# Density and volume per atom of crystals that contain aluminium

Calculations with PBEsol in GPAW provided the density and volume per atom of the 11 crystals that contain aluminium in the table. The mean atomic mass in the table is determined by the composition alone and is not an output of the calculations.

```
crystal,structure,density (g/cm³),volume per atom (Å³),mean atomic mass (u)
MgAl2C2,P-3m1,2.98,11.42,20.5
AlCu,CsCl type,5.78,13.01,45.3
AlPt,CsCl type,12.84,14.36,111.0
Al3Cu,P4/mmm,4.07,14.75,36.1
AlRh,CsCl type,8.51,12.68,64.9
Zr2AlSi,Amm2,5.38,18.32,59.4
Ti3Al,Fm-3m,4.39,16.13,42.6
Al2Cu,P4/mmm,4.08,15.96,39.2
MgAl2Ge2,P-3m1,3.75,19.78,44.7
AlNi,P4/mmm,6.01,11.83,42.8
Al2Cu,I4/mcm,4.49,14.49,39.2
```

Crystals with a higher mean atomic mass tend to have a higher density, although not without exception. MgAl2Ge2 and Al2Cu (I4/mcm) do not follow this trend. MgAl2Ge2 has the higher mean atomic mass (44.7 u against 39.2 u), but its density is lower (3.75 g/cm³ against 4.49 g/cm³). MgAl2Ge2 is the less dense of the two although its atoms are heavier, because its volume per atom is larger (19.78 Å³ against 14.49 Å³ for Al2Cu (I4/mcm)). The density ranges from 2.98 g/cm³ for MgAl2C2 to 12.84 g/cm³ for AlPt.